The following table reports calculated distance to the site's neighbours and change in volume per atom for 11 germanium-doped crystals. The calculations were made with PBEsol, and VASP 6.6.1 was used throughout.

```
crystal      crystal structure                                                                defect  mean distance to neighbours (Å)  change in volume (%)
AlBAs2                    P3m1                                            Ge-doped, cell of 36 atoms                            2.402                -0.094
AlGaIn2Sb4               P-4m2                                            Ge-doped, cell of 32 atoms                            2.724                 0.803
Al3Ga2InAs6                 Cm                                            Ge-doped, cell of 24 atoms                            2.532                 1.085
Al4NiCu                   P3m1                                            Ge-doped, cell of 24 atoms                            2.444                 0.147
Li2Si                     R-3m                                            Ge-doped, cell of 24 atoms                            2.325                 0.416
Al2PN                      R3m  Ge-doped, −1.5% biaxial strain in the (0001) plane, cell of 28 atoms                            2.366                 1.396
CoPtO2                    R-3m                                            Ge-doped, cell of 28 atoms                            1.906                 1.861
Al3As2P                   P3m1                                            Ge-doped, cell of 24 atoms                            2.465                 1.401
GaSb               zinc blende                                            Ge-doped, cell of 32 atoms                            2.451                -1.598
Al2Ga3Sb5                  R3m                                            Ge-doped, cell of 30 atoms                            2.705                 0.953
AlGa2SbP2                 P3m1                                            Ge-doped, cell of 24 atoms                            2.413                 0.522
```

The distance to the site's neighbours ranges from 1.906 Å for Ge-doped CoPtO2 to 2.724 Å for Ge-doped AlGaIn2Sb4. Within this set of crystals, the change in volume per atom shows no evident dependence on the distance to the site's neighbours. Although the distance to the site's neighbours of Ge-doped Al4NiCu (2.444 Å) is close to that of Ge-doped GaSb (2.451 Å), their changes in volume per atom differ markedly: 0.147 % against -1.598 %.